This table covers 14 crystals that contain boron. It shows band gap and c/a ratio. These were computed with PBEsol, using the unnamed plane-wave code. The mean atomic mass is not a calculated result. It follows from the formula.

```
crystal,band gap (eV),c/a,mean atomic mass (u)
YB2C2 (P4_2/mmc),0.0,1.870,26.91
Fe2B (I4/mcm),0.0,0.834,40.83
Al3BC (P6_3/mmc),0.4,3.300,20.75
LuNi2B2C (I4/mmm),0.0,3.059,54.33
HfB2 (P6/mmm),0.0,1.101,66.70
Ti2InB2 (P-6m2),0.0,2.562,46.43
YNi2B2C (I4/mmm),0.0,2.950,39.99
BAs (wurtzite),1.0,1.656,42.87
B6P (R-3m),2.4,1.975,13.69
AlB2 (P6/mmm),0.0,1.089,16.20
BN (P6_422),3.6,2.234,12.41
BAs (P4_2/mnm),0.6,0.576,42.87
MgB2 (I4/mmm),0.0,3.133,15.31
B2O3 (P3_121),6.4,1.925,13.92
```

In this table, c/a ratio and mean atomic mass show no clear relation. Compare HfB2 and AlB2. The c/a ratio is almost equal (1.101, 1.089). The mean atomic mass is not (66.70 u, 16.20 u). Al3BC has the largest c/a ratio, at 3.300. BAs (P4_2/mnm) has the smallest, at 0.576.

The band gaps here come from PBEsol. Such gaps are usually smaller than measured ones.